The following table gives the band gap, density and lattice parameter a of 13 crystals of space group P3m1 that contain selenium. The values are results of WC calculations carried out in GPAW. The mean atomic mass is fixed by the composition and is not an outcome of the calculations.

| crystal | band gap (eV) | mean atomic mass (u) | density (g/cm³) | a (Å) |
|---|---|---|---|---|
| Pb2TeSe | 0.79 | 155.24 | 6.703 | 5.279 |
| BaTiSe3 | 0.48 | 84.42 | 5.334 | 4.527 |
| Hg2TeSe | 0.00 | 151.94 | 7.911 | 4.482 |
| InAgSe2 | 0.00 | 95.16 | 5.733 | 4.288 |
| Cd3HgSe2S2 | 0.17 | 94.99 | 5.932 | 4.222 |
| MgCdSeS | 1.59 | 61.94 | 4.058 | 4.170 |
| ZnHgSe2 | 0.00 | 105.98 | 6.887 | 4.140 |
| Zn2TeSe | 0.46 | 84.33 | 5.585 | 4.130 |
| ZnCdSeS | 1.09 | 72.21 | 5.104 | 4.042 |
| Zn3Cd3Se2S4 | 1.08 | 68.30 | 4.946 | 4.005 |
| Zn2Hg2SeS3 | 0.00 | 88.39 | 6.365 | 3.987 |
| Mg3Zn3Se2S4 | 1.67 | 46.27 | 3.502 | 3.962 |
| Zn6SeS5 | 1.55 | 52.63 | 4.435 | 3.817 |

- A mean band gap of 0.04 eV is found for the 4 crystals that contain mercury, and of 0.97 eV for the rest.
- The band gap and the density broadly run against each other: crystals whose band gap is larger mostly have a lower density.
- An exception is Pb2TeSe: its band gap is larger than that of InAgSe2 (0.79 eV against 0.00 eV), yet its density is higher (6.703 g/cm³ against 5.733 g/cm³).